### Calculated transverse speed of sound and density of crystals of three elements

The transverse speed of sound and density of 14 crystals of three elements were computed with PET-MAD-S 1.6. UPET was used for all runs, and the table shows the results.

| crystal | transverse speed of sound (km/s) | density (g/cm³) |
|---|---|---|
| K4CdAs2 (R-3m) | 1.606 | 2.59 |
| Al2AsP (P-4m2) | 3.777 | 3.06 |
| Sr2PH (P4/mmm) | 2.845 | 3.44 |
| AlInS3 (P6_3/mmc) | 2.908 | 3.83 |
| Cs3KSe6 (Cm) | 1.248 | 4.04 |
| Cs3RbBr4 (Im-3m) | 1.514 | 4.24 |
| RbSnAs (P6_3mc) | 1.828 | 4.61 |
| Zn4TeS3 (Amm2) | 2.564 | 4.63 |
| In7Sb6As (R3m) | 1.954 | 5.62 |
| GeSn6C5 (R3) | 3.153 | 6.57 |
| Al2CuRh (C2/m) | 2.773 | 6.74 |
| HfSn5C6 (P31m) | 3.217 | 7.27 |
| HgPbBi2 (P3m1) | 0.879 | 8.58 |
| AlWBi (I4mm) | 2.549 | 12.44 |

At the top of the range in density is AlWBi, with 12.44 g/cm³. At the bottom is K4CdAs2, with 2.59 g/cm³. The data give no clear trend between the density and the transverse speed of sound.